# The lattice parameter a and maximum zone-centre phonon frequency without LO shift of crystals of space group Pmmm that contain gallium

I ran PET-MAD-S 1.6 calculations in UPET 0.3.1 for 6 crystals of space group Pmmm that contain gallium, and the table gives the lattice parameter a and maximum zone-centre phonon frequency without LO shift that came out of them.

| crystal | a (Å) | max. phonon at Γ, no LO shift (cm⁻¹) |
|---|---|---|
| Y3ScGa2N6 | 3.314 | 642.6 |
| Ga3In5 | 3.269 | 132.9 |
| GaCdB4 | 3.068 | 767.0 |
| ZnGaCuSb2 | 3.132 | 202.4 |
| Ti2AlGa | 2.808 | 334.5 |
| YGa2InN4 | 3.208 | 683.7 |

There is no clear tendency linking the lattice parameters a and the maximum zone-centre phonon frequencies without LO shift of these crystals. The largest lattice parameter a in the table belongs to Y3ScGa2N6, at 3.314 Å, and the smallest to Ti2AlGa, at 2.808 Å.

Not all of these crystals are known to be makeable, and calculations of this kind cannot settle that. Some exist only on paper.